Each row holds one of 10 crystals that contain iodine. The columns give volume per atom and band gap. The values come from calculations with PBE in VASP.

| crystal | volume per atom (Å³) | band gap (eV) |
|---|---|---|
| LaNiI (P4/mmm) | 28.32 | 0.0 |
| Ag2I (antifluorite) | 29.20 | 0.0 |
| Na4IN (I-4m2) | 32.94 | 0.0 |
| NaAg2I3 (P6/mmm) | 37.63 | 0.1 |
| CaGaI3 (P6_3/mmc) | 37.90 | 0.2 |
| Cs2SnI6 (Fm-3m) | 48.45 | 0.3 |
| MgI2 (P4/mmm) | 42.80 | 0.3 |
| Cs2PbI2Cl2 (I4/mmm) | 46.25 | 2.5 |
| Tl3ICl2 (P-3m1) | 38.01 | 3.2 |
| FrI (rock salt) | 64.00 | 3.5 |

The band gap and the volume per atom tend to rise together in this table. The tendency fails for Tl3ICl2 and Cs2SnI6. The band gap is 3.2 eV for Tl3ICl2 and 0.3 eV for Cs2SnI6. The volume per atom is 38.01 Å³ for Tl3ICl2 and 48.45 Å³ for Cs2SnI6, so that of Tl3ICl2 is smaller.